Crystals of three elements: calculated effective hole mass, effective electron mass and band gap

Gathered in the table are 19 crystals of three elements, together with their effective hole mass, effective electron mass and band gap as calculated with VASP using SCAN. Structural relaxation preceded the calculations and was performed with PBEsol.

| crystal | structure | hole mass (mₑ) | electron mass (mₑ) | band gap (eV) |
|---|---|---|---|---|
| Pb4Se3S | Imma | 0.11 | 0.1 | 0.44 |
| Si5GeSn2 | Cmm2 | 0.16 | 0.3 | 0.38 |
| Cd4Te3Se | P-43m | 0.18 | 0.1 | 0.88 |
| B2PN | R3m | 0.29 | 0.4 | 0.41 |
| Lu3InN4 | P4/mmm | 0.34 | 0.3 | 0.91 |
| LaYSe3 | P3m1 | 0.35 | 0.6 | 1.98 |
| LiSbTe2 | Fd-3m | 0.41 | 0.2 | 1.00 |
| ZnGa2S4 | I-4 | 0.47 | 0.2 | 2.92 |
| AlGa5N6 | P31m | 0.49 | 0.2 | 2.64 |
| Ga2CdS4 | I-4 | 0.52 | 0.2 | 2.72 |
| KFeSe2 | C2/c | 0.96 | 2.6 | 0.93 |
| SiSnSe4 | C2 | 1.04 | 0.4 | 1.27 |
| La4Zr3O12 | R-3 | 1.19 | 1.9 | 4.48 |
| AlGaO3 | R3c | 1.51 | 0.3 | 4.64 |
| AlBiO3 | R3c | 1.56 | 0.4 | 3.17 |
| SiSn3O8 | Pmm2 | 1.68 | 0.2 | 1.89 |
| SiGeO4 | P6_3 | 2.12 | 0.5 | 4.97 |
| AlInO3 | R3c | 2.75 | 0.3 | 3.03 |
| GeSnO4 | P6_3 | 3.21 | 0.4 | 3.00 |

In most of these crystals a larger band gap is matched by a larger effective hole mass, although this holds as a tendency rather than a rule. One pair that goes against it is LaYSe3 and KFeSe2. Although LaYSe3 has the larger band gap, 1.98 eV compared with 0.93 eV, its effective hole mass of 0.35 mₑ is smaller than the 0.96 mₑ of KFeSe2.

The 7 crystals that contain oxygen have a mean effective hole mass of 2.00 mₑ, compared with 0.44 mₑ for the remainder. Pb4Se3S has the smallest effective hole mass in the table, 0.11 mₑ, whereas that of GeSnO4, 3.21 mₑ, is the largest.